Listed here are 10 crystals of three elements together with their elastic constant C13, bulk modulus and estimated Vickers hardness, each obtained from a PET-OMat-S calculation in UPET 0.3.1.

```
crystal,structure,C13 (GPa),bulk modulus (GPa),estimated Vickers hardness (GPa)
In6SbAs5,P3m1,26,46,3.54
Ga7As5P2,R3m,29,64,6.11
Al7As6P,R3m,34,69,6.17
Al3AsP2,P3m1,38,77,6.70
SiGe3C,R3m,42,81,7.91
AlGa4As5,I-4,42,61,5.91
InBSb2,P-4m2,46,55,3.37
AlBP2,R3m,59,104,10.41
GaInN2,P3m1,73,137,11.58
Si6GeC7,I-4m2,119,202,26.55
```

As a rule, though with exceptions, a crystal whose bulk modulus is higher also has a higher elastic constant C13. Among the crystals that break the pattern are Al7As6P and InBSb2, where a higher bulk modulus for Al7As6P (69 GPa against 55 GPa) goes with a lower elastic constant C13 (34 GPa against 46 GPa). No crystal here exceeds Si6GeC7 in elastic constant C13, and none falls below In6SbAs5, whose value of 26 GPa compares with 119 GPa for Si6GeC7. Averaged over the 5 crystals that contain arsenic, the elastic constant C13 is 34 GPa, against 68 GPa for the rest.